For 13 crystals of space group Pmmm that contain oxygen, the lattice parameters b were calculated with PBE+U in VASP and collected in the table below. Mean atomic masses were taken from the composition given by each formula and were not part of the calculated results.

```
crystal,b (Å),mean atomic mass (u)
CaCuTeO,4.430,61.8
Ba2LaMn3O7,4.138,53.1
CaCuSeO,4.060,49.6
MgZnCdSnO4,4.677,48.1
Sr2HoMn3O7,4.022,47.5
BaSrCoNiO5,5.528,47.0
Sr2GdMn3O7,4.044,46.9
Ba2ScMn3O7,4.027,45.9
Sr2LaMn3O7,4.109,45.5
Ba3SrCr4O12,5.587,45.0
Ba3SrV4O12,5.640,44.8
Sr2ScMn3O7,3.977,38.2
Ca2LaMn3O7,4.084,38.1
```

- The lattice parameter b ranged from 3.977 Å for Sr2ScMn3O7 to 5.640 Å for Ba3SrV4O12.
- No clear relation between the mean atomic mass and the lattice parameter b appeared in this table.
- Where a single element was replaced by the one below it in its group, the lattice parameter b increased each time (Ca2LaMn3O7 4.084 Å, Sr2LaMn3O7 4.109 Å, Ba2LaMn3O7 4.138 Å).